# Computed density, Poisson's ratio and shear modulus, crystals of space group P2

For 9 crystals of space group P2, the table shows density, Poisson's ratio and shear modulus. These are results of SevenNet-0+D3(BJ) calculations run in SevenNet.

\begin{tabular}{lrrr}
\hline
crystal & density (g/cm³) & Poisson's ratio & shear modulus (GPa) \\
\hline
YScTa2O8 & 7.0 & 0.328 & 51.8 \\
TaNbGa2O8 & 6.9 & 0.328 & 73.6 \\
SiSn3O8 & 6.4 & 0.313 & 86.3 \\
YScTaNbO8 & 6.0 & 0.332 & 46.2 \\
ZrHfI8 & 5.6 & 0.297 & 5.7 \\
Si3SnO8 & 5.2 & 0.270 & 126.9 \\
TiSi3Sn2O12 & 3.4 & 0.222 & 15.6 \\
ZrHfCl8 & 3.4 & 0.270 & 6.2 \\
TiSiO4 & 2.5 & 0.082 & 18.4 \\
\hline
\end{tabular}

On the whole, the Poisson's ratio is higher where the density is higher. YScTa2O8 and YScTaNbO8 are an exception. The density of YScTa2O8, 7.0 g/cm³, exceeds that of YScTaNbO8, 6.0 g/cm³, yet the Poisson's ratio of YScTa2O8 is lower: 0.328 against 0.332.

At the top of the range in density stands YScTa2O8, with 7.0 g/cm³. At the bottom stands TiSiO4, with 2.5 g/cm³. Taking the 3 crystals that contain tantalum, the density averages 6.6 g/cm³, against 4.4 g/cm³ for the remainder.

Not all of these crystals need be possible to make. Some of them exist only on paper, and calculations like these cannot tell which.